Calculated band gap and lattice parameter a of crystals of space group Pc

Listed: band gap and lattice parameter a of 10 crystals of space group Pc, computed with LDA in SIESTA.

```
crystal    band gap (eV)  a (Å)
Mg2GeSnN4           1.92  5.325
ZrHfO4              3.86  5.015
HfTiSe4             0.24  6.231
ZnCd2HgS4           0.82  6.940
ScTaO4              2.96  4.951
HfWO4               0.00  4.967
Mg2SiGeN4           3.61  5.071
GaInAsN             0.00  6.241
TaNbP2              0.00  4.665
ScNbO4              2.60  4.944
```

The lattice parameter a of ScTaO4 (4.951 Å) is close to that of HfWO4 (4.967 Å). Their band gap, however, is 2.96 eV and 0.00 eV respectively. The lattice parameter a and the band gap vary independently of each other in this set, as far as can be seen.